This table contains 12 films with (11-20) faces. Their surface energy and mean nearest-neighbour distance were computed in LAMMPS with EAM.

\begin{tabular}{lrrrr}
\hline
crystal & crystal structure & film & surface energy (J/m²) & mean nearest-neighbour distance (Å) \\
\hline
TiAl(11-20) & WC type & 7.1 Å & 1.26 & 2.7559 \\
CoAg(11-20) & R-3m & 4.1 Å & 1.43 & 2.5630 \\
AlCuAg(11-20) & P3m1 & 7.0 Å & 1.28 & 2.6217 \\
FePd(11-20) & R-3m & 8.1 Å & 1.81 & 2.5812 \\
CoCu(11-20) & R-3m & 3.7 Å & 2.03 & 2.4671 \\
Al(11-20) & hcp & 21.5 Å & 0.98 & 2.8036 \\
AgAu(11-20) & WC type & 10.1 Å & 1.12 & 2.7570 \\
CoNiPt(11-20) & P3m1 & 4.0 Å & 2.56 & 2.4920 \\
AlAg(11-20) & R-3m & 7.3 Å & 1.13 & 2.7739 \\
AlCoAg(11-20) & P3m1 & 7.0 Å & 1.28 & 2.5657 \\
AuPd(11-20) & R-3m & 8.6 Å & 1.43 & 2.7010 \\
Re(11-20) & hcp & 4.1 Å & 2.96 & 2.6415 \\
\hline
\end{tabular}

A tendency is seen for the mean nearest-neighbour distance to fall as the surface energy rises: a higher surface energy mostly goes with a smaller mean nearest-neighbour distance. This tendency is not followed by Re(11-20) and CoAg(11-20). Although Re(11-20) has the higher surface energy (2.96 J/m², compared with 1.43 J/m² for CoAg(11-20)), its mean nearest-neighbour distance of 2.6415 Å is larger than the 2.5630 Å of CoAg(11-20). Averaged over the 5 crystals that contain aluminium, the surface energy is 1.19 J/m², while the remaining crystals average 1.91 J/m².